### Computed maximum shift of a host atom, outward shift of the neighbours and defect formation energy of selected lithium vacancies

The table lists the maximum shift of a host atom, outward shift of the neighbours and defect formation energy of 10 lithium vacancies. All values were calculated with PET-OMAD-S in UPET.

```
crystal   crystal structure                                                defect  max. shift of a host atom (Å)  mean outward shift of neighbours (Å)  defect formation energy (eV)
LiPd7                 Fm-3m                          Li vacancy, cell of 31 atoms                          0.022                                −0.022                         1.198
LiAg2                  P2/m                          Li vacancy, cell of 23 atoms                          0.064                                −0.025                         1.248
Li2ZnSi3               P3m1           Li vacancy (10-fold site), cell of 23 atoms                          0.115                                −0.041                         0.940
CaLi2           cubic Laves                          Li vacancy, cell of 23 atoms                          0.070                                −0.066                         0.640
LiPb              CsCl type                          Li vacancy, cell of 31 atoms                          0.094                                −0.094                         0.198
LiMg2Pt             Heusler                          Li vacancy, cell of 31 atoms                          0.097                                −0.097                         0.497
Li2InAg               F-43m  Li vacancy (next to 4 In and 4 Li), cell of 31 atoms                          0.141                                −0.111                         0.882
LiZn              CsCl type                          Li vacancy, cell of 31 atoms                          0.182                                −0.182                         0.779
Li                      bcc                          Li vacancy, cell of 53 atoms                          0.225                                −0.225                         0.438
Li2In2Ag                R3m            Li vacancy (8-fold site), cell of 34 atoms                          0.533                                −0.262                         0.565
```

Sorted by outward shift of the neighbours, the table starts with the Li vacancy in Li2In2Ag at −0.262 Å. It ends with the Li vacancy in LiPd7 at −0.022 Å. The outward shift of the neighbours and the maximum shift of a host atom tend to move in opposite directions. This holds for most entries. Compare the Li vacancy in Li2ZnSi3 with the Li vacancy in LiPb. The Li vacancy in Li2ZnSi3 has the larger outward shift of the neighbours of the two, −0.041 Å against −0.094 Å. Its maximum shift of a host atom is still larger, 0.115 Å against 0.094 Å. This pair is an exception.

The defect energies assume neutral defects. Atoms added or removed are exchanged with the pure elements.